Calculated distance to the site's neighbours and change in volume per atom of tantalum-doped crystals

The table lists the distance to the site's neighbours and change in volume per atom of 13 tantalum-doped crystals, calculated with GFN1-xTB in tblite 0.8.0.

```
crystal    crystal structure                      defect  mean distance to neighbours (Å)  change in volume (%)
NbSi3C4                 P3m1  Ta-doped, cell of 32 atoms                             2.14                 -0.05
Ru                       hcp  Ta-doped, cell of 36 atoms                             2.71                 -0.29
Nb                       bcc  Ta-doped, cell of 32 atoms                             2.89                 -0.70
WS2                 P6_3/mmc  Ta-doped, cell of 24 atoms                             2.44                 -1.02
WSeS                    P3m1  Ta-doped, cell of 36 atoms                             2.44                 -1.05
Mo4Se3S5                P3m1  Ta-doped, cell of 36 atoms                             2.45                 -1.45
WMoS4                    R3m  Ta-doped, cell of 24 atoms                             2.44                 -1.47
WMo3Se2S6                 Cm  Ta-doped, cell of 24 atoms                             2.47                 -1.54
WMo3S8                  Pmm2  Ta-doped, cell of 24 atoms                             2.44                 -1.60
MoS2                P6_3/mmc  Ta-doped, cell of 24 atoms                             2.44                 -1.81
TiS2                   Fd-3m  Ta-doped, cell of 48 atoms                             2.39                 -2.16
Ti                       fcc  Ta-doped, cell of 27 atoms                             2.93                 -3.00
Ti8C5                   R-3m  Ta-doped, cell of 26 atoms                             2.19                 -3.70
```

The distance to the site's neighbours ranges from 2.14 Å for Ta-doped NbSi3C4 to 2.93 Å for Ta-doped Ti. Sorting by change in volume per atom leaves the distance to the site's neighbours without a recognizable pattern.